We calculated the minimum direct gap and volume per atom of 16 crystals of three elements with r2SCAN, running GPAW, and the values are set out in the table below.

```
crystal           structure  minimum direct gap (eV)  volume per atom (Å³)
AlB2N3                   Cc                      4.1                   8.9
Na2PtH6               Fm-3m                      4.7                  10.6
HfGeO3     cubic perovskite                      2.2                  13.6
CaPbO3               I4/mcm                      0.6                  14.0
Mg3Zn3P4              P-43m                      1.2                  19.4
LiMgAs         half-Heusler                      2.3                  19.6
SrBrF                P4/nmm                      5.9                  22.0
Ca5Ga2As6              Pbam                      0.4                  24.0
Zn3CdSe4              P-4m2                      1.6                  24.0
KMnAs                P4/nmm                      1.2                  24.7
GaInAs2               I-42d                      0.5                  25.5
YTlS2              P6_3/mmc                      2.8                  26.1
LiAlTe2                P3m1                      1.5                  26.7
KNaCl2               P4/mmm                      5.5                  27.0
Cs3Br2F               P-6m2                      4.7                  40.7
Cs3AuS             P6_3/mmc                      2.1                  51.4
```

Across these crystals, the volume per atom did not follow the minimum direct gap in any recognisable way. The volume per atom ranged from 8.9 Å³ for AlB2N3 to 51.4 Å³ for Cs3AuS.